## Results for crystals that contain oxygen: minimum optical phonon frequency, minimum direct gap and density

The minimum optical phonon frequency, minimum direct gap and density of 6 crystals that contain oxygen follow, all computed in VASP with PBEsol+U.

```
crystal,structure,min. optical phonon at Γ (cm⁻¹),minimum direct gap (eV),density (g/cm³)
MgO,wurtzite,192.3,3.4,2.829
LaCuO2,R-3m,115.8,3.1,5.528
TiSiO4,I-4m2,244.4,2.9,3.776
HfSi2GeO8,Immm,43.5,2.3,6.374
Ba2TiPbO6,Fm-3m,-44.0,1.5,7.253
WMoO6,Fm-3m,-328.7,0.3,5.699
```

Of all entries, TiSiO4 has the highest minimum optical phonon frequency, 244.4 cm⁻¹, and WMoO6 the lowest, -328.7 cm⁻¹. A higher minimum optical phonon frequency mostly goes with a larger minimum direct gap. Not every pair follows the rule. The minimum optical phonon frequency of TiSiO4 is higher than that of MgO, 244.4 cm⁻¹ against 192.3 cm⁻¹, yet its minimum direct gap, 2.9 eV, is smaller than that of MgO, 3.4 eV. A negative value in the table stands for an imaginary frequency. Any imaginary frequency shows that the structure is not stable in this form.